# The elastic constant C12, Young's modulus and longitudinal speed of sound of crystals of two elements

Listed are 17 crystals of two elements with their elastic constant C12, Young's modulus and longitudinal speed of sound, each calculated with PBEsol in the unnamed code.

```
crystal     structure  C12 (GPa)  Young's modulus (GPa)  longitudinal speed of sound (km/s)
LaIn        CsCl type         49                   58.0                                 3.4
Ti6Ta          I4/mmm        112                   72.7                                 4.8
GeTe              R3m         18                   80.1                                 3.7
Ge11Pb           P3m1         40                   89.0                                 4.3
Pd3Se2            R32        109                   95.0                                 4.2
TaCu        CsCl type        194                  118.7                                 4.4
ScAs        rock salt         32                  142.1                                 5.8
NiSi2        fluorite        139                  142.4                                 6.9
Al3Rh        P6_3/mmc        163                  149.9                                 6.6
ScCo        CsCl type         93                  154.2                                 6.0
LuAl3      Cu3Au type         42                  165.8                                 5.5
NiAs2            Pa-3         63                  168.9                                 5.5
Mg2C     antifluorite          0                  192.1                                 9.0
PtAs2            Pa-3         70                  229.9                                 5.1
Si3N4           I-43d        204                  368.4                                11.5
VB          rock salt         77                  376.9                                 9.2
TaN         NiAs type        238                  572.6                                 6.6
```

No crystal in the table exceeds the Young's modulus of TaN (572.6 GPa), and none falls below that of LaIn (58.0 GPa). As a tendency, crystals whose longitudinal speed of sound is higher also have a higher Young's modulus. The tendency does not hold for NiSi2 and PtAs2: the longitudinal speed of sound of NiSi2 is higher (6.9 km/s against 5.1 km/s), but its Young's modulus, 142.4 GPa, is lower than that of PtAs2, 229.9 GPa.